## Calculated band gap, mean nearest-neighbour distance and surface energy for films that contain lead

The band gap, mean nearest-neighbour distance and surface energy given below for 17 films that contain lead come from calculations with PBEsol in the unnamed code.

```
crystal            crystal structure    film  band gap (eV)  mean nearest-neighbour distance (Å)  surface energy (J/m²)
ThPb(11-20)                     R-3m   8.7 Å           0.00                                3.314                   1.05
PbTe(001)                  rock salt  12.9 Å           1.01                                3.055                   0.22
Sn4Pb(100)                     I-4m2   4.7 Å           0.00                                2.972                   0.42
NaAuPb(110)                     Fmmm   4.9 Å           0.00                                2.848                   0.54
Pb5TeSeS3(11-20)                 R3m   6.4 Å           0.55                                2.715                   0.50
TaPbSe2(11-20)                 P-6m2   3.4 Å           0.00                                2.642                   0.90
CdPbSeS(11-20)                   R3m   4.2 Å           1.66                                2.568                   0.28
Si2Ge3Pb(010)                   Imm2   6.1 Å           0.00                                2.466                   0.98
Ge2SnPb2C(100)                 I-4m2   6.2 Å           0.00                                2.400                   0.30
SiGe3SnPb2C(010)                Amm2  16.6 Å           0.00                                2.352                   0.80
Pb3O4(100)                      Pbam  17.0 Å           1.13                                2.228                   0.30
PbO2(010)                       Pbcn  14.8 Å           0.16                                2.128                   0.98
MgPbO3(11-20)                    R3c   8.1 Å           0.88                                2.058                   1.19
ZrTiPb2O6(010)                  Amm2   4.0 Å           1.35                                1.979                   1.10
K2Ge2Pb2O7(10-10)                P-3  10.0 Å           2.48                                1.957                   0.58
MoPbO4(001)                   I4_1/a   9.0 Å           2.45                                1.900                   0.31
PbSO3(010)                    P2_1/m  10.6 Å           3.06                                1.725                   0.36
```

The band gap and the mean nearest-neighbour distance broadly move in opposite directions: a larger band gap usually comes with a smaller mean nearest-neighbour distance. PbTe(001) and Ge2SnPb2C(100) run against this tendency. Although the band gap of PbTe(001) is larger, 1.01 eV as against 0.00 eV, its mean nearest-neighbour distance (3.055 Å) is larger than that of Ge2SnPb2C(100) (2.400 Å). For the 7 crystals that contain oxygen, the mean band gap comes to 1.64 eV, and for the rest it comes to 0.32 eV.